Calculations with r2SCAN+D3(BJ)-ATM in the unnamed plane-wave code give the change in volume per atom and maximum gap near the Fermi level of the 7 point defects in crystals that contain gallium shown in the table.

| crystal | crystal structure | defect | change in volume (%) | max. gap near the Fermi level (eV) |
|---|---|---|---|---|
| AlGaIn2P4 | Cm | 25% Si, −2% biaxial strain in the (001) plane | -1.6 | 1.30 |
| Al4GaInAs2P4 | C2 | S-doped, cell of 36 atoms | -0.7 | 1.77 |
| GaInO3 | P6_3/mmc | 12.5% Al | -0.7 | 2.34 |
| Al5Ga3AsP7 | R3m | Zn-doped, cell of 48 atoms | -0.1 | 1.51 |
| ZnGa2O4 | spinel | Cd-doped, cell of 56 atoms | 1.3 | 3.13 |
| Ga2O3 | C2/m | Zr-doped, cell of 30 atoms | 4.5 | 2.96 |
| LaGaO3 | R-3c | Hg-doped, cell of 30 atoms | 4.8 | 2.96 |

Reading down the change in volume per atom column, the largest value is that of Hg-doped LaGaO3, 4.8 %, and the smallest value is that of AlGaIn2P4 with 25% Si, -1.6 %. In general, the larger the change in volume per atom, the larger the maximum gap near the Fermi level, although the trend is not strict.

Compare Zn-doped Al5Ga3AsP7 and GaInO3 with 12.5% Al: the change in volume per atom is -0.1 % for Zn-doped Al5Ga3AsP7 and -0.7 % for GaInO3 with 12.5% Al, so Zn-doped Al5Ga3AsP7 has the larger change in volume per atom. Its maximum gap near the Fermi level, however, is smaller: 1.51 eV against 2.34 eV. The 3 crystals that contain indium have a mean change in volume per atom of -1.0 %. The others have a mean of 2.6 %.